Calculated volume per atom and density of crystals with the Heusler structure

We calculated the volume per atom and density of 14 crystals with the Heusler structure using PET-OMAD-S as implemented in UPET 0.3.1. The table below collects the values.

| crystal | volume per atom (Å³) | density (g/cm³) |
|---|---|---|
| LiMg2Zn | 17.60 | 2.852 |
| LiSc2Rh | 16.94 | 4.894 |
| Ru2SiGe | 12.88 | 9.760 |
| TiRu2Sn | 15.02 | 10.193 |
| LiHfPd2 | 15.59 | 10.607 |
| LiPd2Pb | 16.29 | 10.878 |
| Ga2CuIr | 13.57 | 12.092 |
| LiZrPt2 | 15.87 | 12.775 |
| YPt2Sn | 19.02 | 13.050 |
| Ta2ZnMo | 16.09 | 13.499 |
| Ta2CdMo | 17.32 | 13.665 |
| Ta2HgMo | 17.39 | 15.719 |
| Ta2NbIr | 16.45 | 16.325 |
| TaAlOs2 | 14.65 | 16.678 |

In this table, the density and the volume per atom showed no clear relation to each other. The rule behind every density here was simple. Mean atomic mass in u, divided by volume per atom in Å³, then multiplied by 1.6605, gave the density in g/cm³. Among these crystals, YPt2Sn had the largest volume per atom, at 19.02 Å³, and Ru2SiGe the smallest, at 12.88 Å³.